### Computed values for crystals of space group Pmm2 that contain carbon: density and volume per atom

For 8 crystals of space group Pmm2 that contain carbon, density and volume per atom were calculated with MACE-MPA-0 in MACE and are tabulated below. Do not count the mean atomic mass among the results. You can work it out from the formula.

```json
[
  {"crystal": "Zr2TiNbSi2C2", "density (g/cm³)": 5.498, "volume per atom (Å³)": 15.23, "mean atomic mass (u)": 50.43},
  {"crystal": "Si6SnC5", "density (g/cm³)": 3.885, "volume per atom (Å³)": 12.37, "mean atomic mass (u)": 28.94},
  {"crystal": "TaSiC2", "density (g/cm³)": 8.460, "volume per atom (Å³)": 11.44, "mean atomic mass (u)": 58.26},
  {"crystal": "TaNb3C2N2", "density (g/cm³)": 9.594, "volume per atom (Å³)": 11.07, "mean atomic mass (u)": 63.96},
  {"crystal": "NbWC2", "density (g/cm³)": 11.418, "volume per atom (Å³)": 10.94, "mean atomic mass (u)": 75.19},
  {"crystal": "TaWC2", "density (g/cm³)": 14.912, "volume per atom (Å³)": 10.82, "mean atomic mass (u)": 97.20},
  {"crystal": "Nb2RuWC4", "density (g/cm³)": 10.027, "volume per atom (Å³)": 10.74, "mean atomic mass (u)": 64.85},
  {"crystal": "VWC2", "density (g/cm³)": 10.923, "volume per atom (Å³)": 9.84, "mean atomic mass (u)": 64.70}
]
```

Now compare density and volume per atom. Crystals with a higher density mostly have a smaller volume per atom. This is a tendency, not a strict rule. Here is a case that breaks the rule. NbWC2 has a density of 11.418 g/cm³, Nb2RuWC4 one of 10.027 g/cm³. So the density is higher for NbWC2. Its volume per atom is 10.94 Å³, though, and that is larger than 10.74 Å³ for Nb2RuWC4.

The higher density of NbWC2 comes from heavier atoms alone. Its mean atomic mass is 75.19 u, against 64.85 u for Nb2RuWC4. This outweighs its larger volume per atom. TaWC2 and VWC2 likewise go against the tendency. With 14.912 g/cm³, TaWC2 has a higher density than VWC2, which has 10.923 g/cm³. But the volume per atom of TaWC2 is larger: 10.82 Å³, compared with 9.84 Å³ for VWC2. TaWC2 is denser than VWC2, even though its volume per atom is larger. The reason is that its atoms are heavier on average: 97.20 u against 64.70 u. Density is mean atomic mass over volume per atom, so the heavier atoms win. Start with the extremes. Zr2TiNbSi2C2 has the largest volume per atom in the table, at 15.23 Å³. VWC2 has the smallest, at 9.84 Å³. In this table, 3 crystals contain silicon. Their mean volume per atom is 13.01 Å³. The remaining crystals average 10.68 Å³.